**Computed net spin moment per atom and work function for films that contain samarium**

Using VASP at the PBEsol level, I obtained the net spin moment per atom and work function of 8 films that contain samarium, as listed below.

| crystal | crystal structure | film | net moment per atom (μB) | work function (eV) |
|---|---|---|---|---|
| LaSm(0001) | – | 12 Å, Sm at the surface | 3.5 | 2.97 |
| SmRuSi(100) | P4/nmm | 4.2 Å | 1.9 | 3.36 |
| SmCd(110) | CsCl type | 5.4 Å | 3.1 | 3.02 |
| RbSmTe2(11-20) | R-3m | 4.6 Å | 1.2 | 4.64 |
| Sm2Y(001) | – | 8 Å, Sm at the surface | 4.5 | 2.84 |
| RbSmS2(11-20) | R-3m | 6.2 Å | 1.2 | 3.75 |
| Sm2TeO2(101) | I4/mmm | 7.5 Å | 2.0 | 3.23 |
| SmS(001) | rock salt | 5.7 Å | 3.0 | 2.46 |

I find the largest work function for RbSmTe2(11-20) (4.64 eV) and the smallest for SmS(001) (2.46 eV). Crystals with a larger work function mostly have a smaller net spin moment per atom. Not every pair follows this. For LaSm(0001) the work function is 2.97 eV and for SmS(001) it is 2.46 eV, so LaSm(0001) has the larger work function, yet the net spin moment per atom of LaSm(0001), 3.5 μB, is larger than that of SmS(001), 3.0 μB.